Below are the Debye temperature and volume per atom of 12 crystals of space group Cm that contain arsenic. They come from SevenNet-0 calculations in SevenNet.

| crystal | elastic Debye temperature (K) | volume per atom (Å³) |
|---|---|---|
| In3SbAs2 | 168.70 | 31.824 |
| GaIn4Sb2As3 | 180.04 | 30.955 |
| In3SbAsP | 181.44 | 30.590 |
| Al4Sb3As | 241.22 | 28.330 |
| Al3In3SbAs4P | 246.99 | 26.852 |
| AlGaInAs3 | 251.21 | 25.525 |
| Ga5Sb2AsP2 | 241.82 | 24.478 |
| Al6SbAs4P | 334.84 | 23.963 |
| Al4As3P | 389.54 | 22.785 |
| Al2Ga4As3P3 | 327.37 | 22.202 |
| CuAgSi4As6 | 214.56 | 22.006 |
| AsP2N5 | 665.31 | 10.347 |

The volume per atom largely runs against the Debye temperature. Crystals with a higher Debye temperature mostly show a smaller volume per atom. An exception is AlGaInAs3. Its Debye temperature of 251.21 K is higher than the 214.56 K of CuAgSi4As6. Its volume per atom of 25.525 Å³ is larger than the 22.006 Å³ of CuAgSi4As6.

The mean Debye temperature is 227.86 K among the 7 crystals that contain antimony and 369.60 K among the remaining ones. For Debye temperature, AsP2N5 stands at the top with 665.31 K. In3SbAs2 stands at the bottom with 168.70 K.